Each of the 11 films with (10-10) faces in this table comes with its mean nearest-neighbour distance and work function, as calculated with PBE in SIESTA 5.4.2.

```
crystal            crystal structure                     film  mean nearest-neighbour distance (Å)  work function (eV)
MgTa6Ga2C3(10-10)                  –   8 Å, Mg at the surface                                 2.32                 3.5
NiRu(10-10)                     R-3m                    6.0 Å                                 2.50                 4.4
AlCu3Sn2(10-10)                    –  11 Å, Al at the surface                                 2.54                 4.1
CuSn(10-10)                        –  11 Å, Sn at the surface                                 2.57                 4.0
FeRu4(10-10)                       –  12 Å, Fe at the surface                                 2.61                 4.4
PdSb(10-10)                NiAs type                   10.7 Å                                 2.74                 4.5
Pt3Pb2Sb(10-10)                    –  11 Å, Sb at the surface                                 2.81                 4.7
AuSn(10-10)                NiAs type                   11.5 Å                                 2.85                 4.2
SrInBi(10-10)                      –   9 Å, Bi at the surface                                 3.17                 3.9
SrInHg(10-10)                      –   9 Å, Hg at the surface                                 3.19                 2.6
SrIn2(10-10)                       –   9 Å, In at the surface                                 3.24                 3.9
```

Of all the crystals here, SrIn2(10-10) has the largest mean nearest-neighbour distance (3.24 Å) and MgTa6Ga2C3(10-10) the smallest (2.32 Å). Knowing the work function of a crystal here tells you little about its mean nearest-neighbour distance.